Poisson's ratio, transverse speed of sound, longitudinal speed of sound and volume per atom of crystals of space group Aem2 from calculation

The following table reports calculated Poisson's ratio, transverse speed of sound, longitudinal speed of sound and volume per atom for 9 crystals of space group Aem2, obtained with MACE-MPA-0 in MACE.

```
crystal       Poisson's ratio  transverse speed of sound (km/s)  longitudinal speed of sound (km/s)  volume per atom (Å³)
Mg2ZnHgTe3Se            0.326                             1.719                                 3.4                32.216
La2TeSO2                0.337                             2.247                                 4.5                21.499
CsErSe3S                0.301                             1.797                                 3.4                28.828
TiZnCu2Te4              0.374                             1.445                                 3.2                28.547
ScAlGaBN4               0.302                             4.450                                 8.4                10.205
Zn2GaAgS4               0.334                             2.385                                 4.8                21.251
AlGa                    0.374                             1.976                                 4.4                19.785
In2CdTe2Se2             0.281                             1.558                                 2.8                34.022
ZnCu2PbTe4              0.391                             1.164                                 2.7                30.802
```

Among the crystals considered, ScAlGaBN4 has the highest longitudinal speed of sound (8.4 km/s), whereas ZnCu2PbTe4 has the lowest longitudinal speed of sound (2.7 km/s). In general, the longitudinal speed of sound increases with the transverse speed of sound, so that a higher transverse speed of sound mostly goes along with a higher longitudinal speed of sound. For In2CdTe2Se2 and TiZnCu2Te4 the trend is reversed: In2CdTe2Se2 has the higher transverse speed of sound of the two (1.558 km/s against 1.445 km/s), while its longitudinal speed of sound is lower (2.8 km/s against 3.2 km/s).